For this report, 13 crystals that contain titanium were studied. Their densities of states near the Fermi level, as calculated with r2SCAN in VASP, are shown in the table. Before these calculations, the crystal structures were relaxed with PBEsol, which is another method. It should be said that the mean atomic mass is taken from the formula and not from the calculations.

```
crystal     structure  mean atomic mass (u)  DOS within 0.2 eV of the Fermi level (states/eV per atom)
TiMoN          I4_1md                    53                                                       0.77
TiAl2            Cmcm                    34                                                       0.66
Ti2PdWSi4          Pm                    62                                                       0.58
TiRuS4           Cmmm                    46                                                       0.55
TiTaGe2O6       Fm-3m                    47                                                       0.44
HfTiN            Cmmm                    80                                                       0.42
TiAl2            Cmmm                    34                                                       0.39
TiTa2VC4         P2/m                    64                                                       0.38
Hf2TiN3         P-3m1                    74                                                       0.33
BaHfTi2O6         R32                    51                                                       0.30
ZrHfTi2Si4         Pm                    60                                                       0.25
HfTiSi2        Pmn2_1                    71                                                       0.24
TiB2           P6/mmm                    23                                                       0.12
```

Knowing the mean atomic mass of a crystal here does not say much about its density of states near the Fermi level. The density of states near the Fermi level ranges from 0.12 states/eV per atom for TiB2 up to 0.77 states/eV per atom for TiMoN.